Table of mean nearest-neighbour distance, maximum zone-centre phonon frequency without LO shift and lattice parameter c for crystals of space group Pm

For 12 crystals of space group Pm, the table gives the mean nearest-neighbour distance, maximum zone-centre phonon frequency without LO shift and lattice parameter c as calculated with LDA in VASP.

| crystal | mean nearest-neighbour distance (Å) | max. phonon at Γ, no LO shift (cm⁻¹) | c (Å) |
|---|---|---|---|
| MgCd2HgTe4 | 2.77 | 257.4 | 7.857 |
| AlInBiP | 2.53 | 364.0 | 7.433 |
| PdPt3Si4 | 2.41 | 411.6 | 5.927 |
| Si5GeSn2 | 2.41 | 442.0 | 7.010 |
| Al2InBAs4 | 2.28 | 576.3 | 7.789 |
| Al2InBP4 | 2.19 | 645.5 | 7.493 |
| NbMo3C2N2 | 2.16 | 691.3 | 5.674 |
| BaSrTe2O6 | 2.03 | 743.1 | 6.842 |
| BaZr2PbO6 | 2.15 | 788.5 | 5.884 |
| TaSbO5 | 1.91 | 904.7 | 6.692 |
| KNaH4N2 | 1.39 | 3345.4 | 5.708 |
| KTlH4N2 | 1.40 | 3384.1 | 5.723 |

On the whole, the maximum zone-centre phonon frequency without LO shift is lower where the mean nearest-neighbour distance is larger. BaZr2PbO6 goes against this tendency. Its mean nearest-neighbour distance is larger than that of BaSrTe2O6 (2.15 Å against 2.03 Å), yet its maximum zone-centre phonon frequency without LO shift, 788.5 cm⁻¹, is higher than the 743.1 cm⁻¹ of BaSrTe2O6. KTlH4N2 has the highest maximum zone-centre phonon frequency without LO shift in the table, 3384.1 cm⁻¹, and MgCd2HgTe4 the lowest, 257.4 cm⁻¹. For the 3 crystals that contain nitrogen, the maximum zone-centre phonon frequency without LO shift averages 2473.6 cm⁻¹. The other crystals average 570.3 cm⁻¹.

Keep in mind that some of these crystals exist only on paper. Whether each of them can be made is not something these calculations tell us.